**The minimum direct gaps of crystals of space group P3m1**

Calculations with LDA (VWN) in FLEUR give the minimum direct gaps of the 13 crystals of space group P3m1 collected in the table. All structures had first been relaxed with rev-vdW-DF2, and the calculations were then done on them. The column for mean atomic mass is included for comparison. It is fixed by the formula rather than obtained from the calculations.

| crystal | mean atomic mass (u) | minimum direct gap (eV) |
|---|---|---|
| Ge3SnI8 | 112.65 | 1.5 |
| GeBiSb3Te7 | 128.34 | 0.1 |
| Sn3Se5S | 87.01 | 0.7 |
| Mo4Te7Se | 113.00 | 0.7 |
| WMo3Se7S | 88.05 | 0.9 |
| ScGe2SbSe5 | 78.54 | 0.6 |
| SrSnCO | 58.59 | 0.6 |
| WMoTeSe3 | 107.38 | 1.3 |
| ScGe2SbS5 | 52.48 | 0.8 |
| YGe2SbTe5 | 110.44 | 0.6 |
| SnSeS | 76.58 | 1.0 |
| ScGe2SbTe5 | 105.55 | 0.4 |
| ZrSeS | 67.42 | 1.1 |

Ordering the crystals by minimum direct gap does not bring any evident order to their mean atomic mass. Of all the crystals listed, Ge3SnI8 has the largest minimum direct gap (1.5 eV) and GeBiSb3Te7 the smallest (0.1 eV). Along ScGe2SbS5 0.8 eV, ScGe2SbSe5 0.6 eV, ScGe2SbTe5 0.4 eV, where one element moves down its group while the rest stay the same, the minimum direct gap decreases step by step. If we separate the 5 crystals that contain antimony from the rest, we find a mean minimum direct gap of 0.5 eV for them and of 1.0 eV for the others.